### Calculated band gaps of crystals that contain beryllium

For 13 crystals that contain beryllium, the table lists band gaps as calculated at the PBE level in ABINIT. The mean atomic mass column comes from the formula alone, not from the calculations.

| crystal | band gap (eV) | mean atomic mass (u) |
|---|---|---|
| BeHg2Te2Se (I-4m2) | 0.00 | 124.1 |
| BeNi (CsCl type) | 0.00 | 33.9 |
| BePbAs2 (R3m) | 0.00 | 91.5 |
| BeGeAs2 (R3m) | 0.00 | 57.9 |
| K2Be2SbAs (P-6m2) | 0.55 | 48.8 |
| ZnBe2Cd3Se5S (P3m1) | 0.69 | 70.6 |
| BeHgS2 (P-4m2) | 1.06 | 68.4 |
| BeTe (wurtzite) | 2.25 | 68.3 |
| ZnBeO2 (Pmn2_1) | 2.29 | 26.6 |
| Zn4BeS5 (I-4m2) | 2.40 | 43.1 |
| BeSe (zinc blende) | 2.67 | 44.0 |
| BeS (zinc blende) | 3.15 | 20.5 |
| BeO (rock salt) | 8.31 | 12.5 |

Taking only the 3 crystals that contain arsenic, the mean band gap is 0.18 eV, compared with 2.28 eV for all other entries. Where the band gap is larger, the mean atomic mass tends to be lower. The tendency does not hold for BeTe and BeNi. Although BeTe has the larger band gap, 2.25 eV compared with 0.00 eV, its mean atomic mass of 68.3 u is higher than the 33.9 u of BeNi.